### Table of density of states at the Fermi level, mean nearest-neighbour distance and density for crystals that contain titanium

Table lists 6 crystals that contain titanium with density of states at the Fermi level, mean nearest-neighbour distance and density, calculated with PBE in SIESTA.

| crystal | structure | DOS at the Fermi level (states/eV per atom) | mean nearest-neighbour distance (Å) | density (g/cm³) |
|---|---|---|---|---|
| TiNbO4 | Cmmm | 0.656 | 2.006 | 4.98 |
| TiW | Cmmm | 1.497 | 2.751 | 11.81 |
| Hf3Ti3Al2Au | Amm2 | 0.895 | 2.787 | 8.98 |
| Ca2TiTaO6 | Fm-3m | 0.214 | 2.138 | 5.42 |
| TiNbSe4 | Cmmm | 0.569 | 2.537 | 5.37 |
| Sr2TiTaO6 | Fm-3m | 0.221 | 2.167 | 6.46 |

Crystals with a higher density mostly have a larger mean nearest-neighbour distance as well. TiW and Hf3Ti3Al2Au go against the trend. Density: 11.81 g/cm³ and 8.98 g/cm³. Mean nearest-neighbour distance: 2.751 Å and 2.787 Å, so the mean nearest-neighbour distance of TiW is smaller. The results do not establish that all these crystals can be prepared. Several may exist only on paper.